### Crystals that contain magnesium: calculated density and band gap

We calculated the density and band gap for 9 crystals that contain magnesium and collected the results in the table below. The method was r2SCAN, and the program was the unnamed code. The column with the mean atomic mass was taken from the formulas, not from the calculations.

\begin{tabular}{lrrr}
\hline
crystal & density (g/cm³) & mean atomic mass (u) & band gap (eV) \\
\hline
Mg2ZnTl (F-43m) & 6.2 & 80 & 0.000 \\
Mg2Zn2HgSe5 (I-4m2) & 5.1 & 77 & 1.405 \\
Mg2SnPbS4 (Cmmm) & 4.7 & 63 & 0.000 \\
MgTaVO6 (Amm2) & 4.2 & 39 & 2.286 \\
Sr3MgO (Pm-3m) & 3.4 & 61 & 0.000 \\
MgSiO3 (P2\_1/c) & 3.2 & 20 & 5.644 \\
MgVO3 (Cmcm) & 3.0 & 25 & 1.810 \\
Mg5ZnAl2 (Amm2) & 2.6 & 30 & 0.000 \\
MgH2 (rutile) & 1.5 & 9 & 4.386 \\
\hline
\end{tabular}

The 3 crystals that contain zinc had a mean band gap of 0.468 eV. For the other crystals the mean was 2.354 eV. Next we compared the band gap with the mean atomic mass. Crystals with a larger band gap mostly had a lower mean atomic mass, though not in every case. The trend did not hold for every pair. Mg2Zn2HgSe5 had the larger band gap (1.405 eV against 0.000 eV), yet its mean atomic mass (77 u) was higher than that of Mg5ZnAl2 (30 u).